Point defects in crystals that contain tantalum: maximum atomic spin moment and maximum gap near the Fermi level

Here we look at 8 point defects in crystals that contain tantalum. Their maximum atomic spin moment and maximum gap near the Fermi level were calculated in SIESTA with PBEsol, and the table below shows the results. Before these calculations, all structures were relaxed with a different method, r2SCAN.

| crystal | crystal structure | defect | max. spin moment of an atom (μB) | max. gap near the Fermi level (eV) |
|---|---|---|---|---|
| ScTaO4 | P2/c | Ca-doped, cell of 24 atoms | 0.145 | 3.9 |
| Li2TaNbO6 | R3 | Sn-doped, cell of 40 atoms | 0.194 | 3.3 |
| Sr2TaInO6 | C2/m | Sr vacancy, cell of 29 atoms | 0.339 | 4.1 |
| Na2TaNbO6 | C2 | Nb interstitial, cell of 31 atoms | 0.613 | 2.4 |
| YTaO4 | P2/c | 6.25% N | 0.648 | 2.7 |
| KTaO3 | cubic perovskite | 16.7% N | 0.734 | 0.7 |
| LuTaO4 | P2/c | Ta vacancy, cell of 23 atoms | 1.115 | 3.0 |
| TaCr3Ag2S8 | R-3m | S vacancy (next to 1 Ag and 3 Cr), cell of 27 atoms | 3.089 | 0.3 |

The maximum atomic spin moment is largest for the S vacancy in TaCr3Ag2S8, at 3.089 μB, and smallest for Ca-doped ScTaO4, at 0.145 μB. If you plot the maximum atomic spin moment against the maximum gap near the Fermi level, most points follow a falling trend, so a larger maximum gap near the Fermi level usually means a smaller maximum atomic spin moment. Not every pair follows the trend. Compare the Ta vacancy in LuTaO4 and the Nb interstitial in Na2TaNbO6: the maximum gap near the Fermi level is 3.0 eV for the Ta vacancy in LuTaO4 and 2.4 eV for the Nb interstitial in Na2TaNbO6, while the maximum atomic spin moment is 1.115 μB and 0.613 μB, so here the maximum atomic spin moment is larger for the crystal whose maximum gap near the Fermi level is larger.